Screening crystals that contain platinum by mean nearest-neighbour distance, density and density of states near the Fermi level

This screening covered 8 crystals that contain platinum. Their mean nearest-neighbour distance, density and density of states near the Fermi level were computed with vdW-DF-C09 in SIESTA 5.4.2 and are collected in the table. The mean atomic mass is not a calculated result. It follows directly from the chemical formula.

| crystal | structure | mean atomic mass (u) | mean nearest-neighbour distance (Å) | density (g/cm³) | DOS within 0.2 eV of the Fermi level (states/eV per atom) |
|---|---|---|---|---|---|
| PtRh | R-3m | 149.0 | 2.73 | 17.2 | 1.682 |
| CoPt | P4/mmm | 127.0 | 2.63 | 16.2 | 1.134 |
| CaHfPt2 | Amm2 | 152.2 | 2.77 | 13.0 | 0.505 |
| SrHfPt2 | Amm2 | 164.1 | 2.78 | 13.0 | 0.497 |
| Pt2Si | I4/mmm | 139.4 | 2.48 | 14.9 | 0.244 |
| PtWSe4 | P3m1 | 115.8 | 2.54 | 9.2 | 0.196 |
| Al3Pt2 | P-3m1 | 94.2 | 2.53 | 9.6 | 0.175 |
| PtSnSe2S2 | C2/m | 89.3 | 2.49 | 6.9 | 0.071 |

Where the mean nearest-neighbour distance is larger, the mean atomic mass is usually higher too. Compare PtWSe4 and Pt2Si. The mean nearest-neighbour distance of PtWSe4 (2.54 Å) is larger than that of Pt2Si (2.48 Å), but the mean atomic mass of PtWSe4 (115.8 u) is lower than that of Pt2Si (139.4 u).

Of all the crystals in the table, SrHfPt2 has the largest mean nearest-neighbour distance (2.78 Å) and Pt2Si has the smallest mean nearest-neighbour distance (2.48 Å). Compare Pt2Si (mean nearest-neighbour distance 2.48 Å, mean atomic mass 139.4 u) with PtSnSe2S2 (mean nearest-neighbour distance 2.49 Å, mean atomic mass 89.3 u). The mean nearest-neighbour distance nearly agrees, while the mean atomic mass does not.